**Crystals with the cubic perovskite structure: band gaps**

In the following table I have gathered the band gaps of 14 crystals with the cubic perovskite structure, which were obtained from PBEsol calculations carried out in ABINIT 10.8.3. For the structures, I used geometries that had been relaxed earlier with PBE. The mean atomic mass is included for comparison, and it is obtained from the chemical formula rather than from the calculations.

| crystal | band gap (eV) | mean atomic mass (u) |
|---|---|---|
| YAlO3 | 2.80 | 33 |
| KNbO3 | 1.46 | 36 |
| SrTiO3 | 1.77 | 37 |
| AlInO3 | 0.00 | 38 |
| SrZrO3 | 3.23 | 45 |
| RbNbF3 | 0.00 | 47 |
| SrSnO3 | 0.94 | 51 |
| ScBiO3 | 0.67 | 60 |
| SrHfO3 | 3.65 | 63 |
| CsPbF3 | 2.83 | 79 |
| HfPbO3 | 2.31 | 87 |
| CsPbCl3 | 2.07 | 89 |
| CsPbBr3 | 1.68 | 116 |
| CsPbI3 | 1.40 | 144 |

Comparing the band gap with the mean atomic mass, no clear relation between the two can be seen for these crystals. In terms of band gap, YAlO3 and CsPbF3 are almost the same (2.80 eV against 2.83 eV), whereas their mean atomic mass is clearly different (33 u against 79 u).